# Point defects in crystals that contain zinc: change in volume per atom, distance to the site's neighbours and gap between filled and empty levels

Below are 10 point defects in crystals that contain zinc. For each, the change in volume per atom, distance to the site's neighbours and gap between filled and empty levels are given. The values come from HSE06 calculations in the unnamed code.

```
crystal     crystal structure                      defect  change in volume (%)  mean distance to neighbours (Å)  gap between filled and empty levels (eV)
ZnHgSn2Sb4                I-4  Al-doped, cell of 32 atoms                  -1.5                             2.69                                     0.000
ZnCu2GeSe4              I-42m   P-doped, cell of 32 atoms                  -0.9                             2.29                                     0.000
ZnCu2GeS4              Pmn2_1  Ga-doped, cell of 32 atoms                   0.0                             2.28                                     0.000
ZnCu2SiSe4             Pmn2_1                    12.5% Cd                   0.7                             2.64                                     1.668
ZnGeN2                 Pna2_1   F-doped, cell of 32 atoms                   1.0                             2.22                                     3.091
KZn2BBr2O3                R32   S-doped, cell of 36 atoms                   1.0                             1.86                                     4.773
ZnSiO3                    R-3                    7.14% Sn                   2.2                             2.01                                     5.561
Zn3N2                    Ia-3  In-doped, cell of 40 atoms                   2.3                             2.18                                     0.000
ZnGa2O4                spinel  As-doped, cell of 28 atoms                   2.4                             2.12                                     2.144
ZnCN2                   I-42d  As-doped, cell of 32 atoms                   5.1                             1.80                                     3.822
```

In most cases a larger change in volume per atom goes with a smaller distance to the site's neighbours. This is a tendency, not a law. Not every pair fits. For In-doped Zn3N2 the change in volume per atom is 2.3 % and the distance to the site's neighbours is 2.18 Å. For S-doped KZn2BBr2O3 they are 1.0 % and 1.86 Å. The distance to the site's neighbours of In-doped Zn3N2 is larger, although its change in volume per atom is larger.

Crystals that contain oxygen: 3 entries, mean distance to the site's neighbours 2.00 Å. All others: mean distance to the site's neighbours 2.30 Å. The largest distance to the site's neighbours belongs to Al-doped ZnHgSn2Sb4, at 2.69 Å. The smallest distance to the site's neighbours belongs to As-doped ZnCN2, at 1.80 Å.